Listed here are 9 point defects in crystals that contain sulfur with their maximum gap near the Fermi level and distance to the site's neighbours, as calculated with LAK in VASP 6.6.1.

```
crystal   crystal structure                     defect  max. gap near the Fermi level (eV)  mean distance to neighbours (Å)
SnS2                  Fd-3m                     25% Mg                                1.75                            2.605
ZnS                wurtzite                     25% Ga                                1.44                            2.526
Mg4TeS3                P3m1  I-doped, cell of 32 atoms                                1.01                            3.050
GeS2                      –              25% In, sheet                                1.96                            2.465
Bi2S3                     –             16.7% P, sheet                                1.31                            2.739
PdS                  P4_2/m                   6.25% Au                                0.23                            2.401
Bi2S2O                    –             12.5% P, sheet                                1.26                            2.603
Sc2Ge2S5                  –              20% As, sheet                                0.25                            2.677
Rb2S           antifluorite                      25% I                                1.86                            3.751
```

In this table the maximum gap near the Fermi level and the distance to the site's neighbours show no clear relation.